### Computed minimum direct gap and ionisation energy across films that contain indium

For 13 films that contain indium, the minimum direct gap and ionisation energy were calculated with PBE+D3(BJ) using CP2K, and the results are collected in the following table. The crystal structures had been relaxed beforehand with PBEsol.

| crystal | crystal structure | film | minimum direct gap (eV) | ionisation energy (eV) |
|---|---|---|---|---|
| In2AsN(11-20) | P3m1 | 7.7 Å | 0.48 | 4.88 |
| InTe(010) | C2/m | 8.9 Å | 0.69 | 4.94 |
| In2PN(11-20) | P3m1 | 7.6 Å | 0.71 | 5.24 |
| In2SbAs(11-20) | P3m1 | 8.9 Å | 1.00 | 4.90 |
| GaInP2(110) | Pmn2_1 | 7.1 Å | 1.09 | 4.38 |
| Ga2InN3(100) | Cmc2_1 | 5.0 Å | 1.17 | 5.91 |
| AlInP2(010) | Cm | 6.0 Å | 1.29 | 5.63 |
| In5Sb2As3(11-20) | R3m | 4.4 Å | 1.58 | 4.97 |
| Al2InP3(010) | Imm2 | 17.8 Å | 1.65 | 5.58 |
| GaInO3(0001) | R-3 | 14.1 Å | 1.78 | 6.25 |
| Ga2InAs3(110) | Cmc2_1 | 4.0 Å | 2.02 | 5.45 |
| In2Si2O7(110) | C2/m | 10.4 Å | 2.43 | 7.40 |
| AlInO3(100) | C2/m | 12.6 Å | 2.60 | 6.71 |

Of all the entries, In2Si2O7(110) reaches the highest ionisation energy and GaInP2(110) the lowest ionisation energy, at 7.40 eV and 4.38 eV respectively. Where the minimum direct gap is larger, the ionisation energy is mostly higher too.

GaInP2(110) and InTe(010) run against this tendency: the minimum direct gap of GaInP2(110) is larger (1.09 eV against 0.69 eV), yet its ionisation energy is lower (4.38 eV against 4.94 eV). The 3 crystals that contain oxygen have a mean ionisation energy of 6.79 eV, the others one of 5.19 eV.